### Calculated distance to the site's neighbours, maximum gap near the Fermi level and substitution energy of point defects in crystals that contain selenium

Ran 8 point defects in crystals that contain selenium in VASP 6.6.1 with rev-vdW-DF2. The table lists the resulting distance to the site's neighbours, maximum gap near the Fermi level and substitution energy.

```
crystal    crystal structure                      defect  mean distance to neighbours (Å)  max. gap near the Fermi level (eV)  substitution energy (eV)
WMoTe3Se                P3m1  Cl-doped, cell of 24 atoms                           2.5457                               0.469                      0.57
WMoSe4                 P-6m2  In-doped, cell of 24 atoms                           2.6833                               0.362                      4.24
WMoTe2Se2              P-6m2   P-doped, cell of 24 atoms                           2.4397                               0.232                      0.98
Ge2SeS                Pmn2_1  Sn-doped, cell of 32 atoms                           2.6755                               0.864                     -0.42
WMoSe3S                 P3m1  Te-doped, cell of 24 atoms                           2.7136                               0.678                      0.75
Mo4Te5Se3                 Pm  Br-doped, cell of 24 atoms                           2.6377                               0.520                      0.77
MoSe2               P6_3/mmc   W-doped, cell of 24 atoms                           2.5416                               0.819                      0.38
WSeS                   P-6m2   P-doped, cell of 24 atoms                           2.4382                               0.669                      1.63
```

Maximum gap near the Fermi level and distance to the site's neighbours do not follow each other here in any clear way. Only neutral defects are considered. Atoms are exchanged with the pure elements.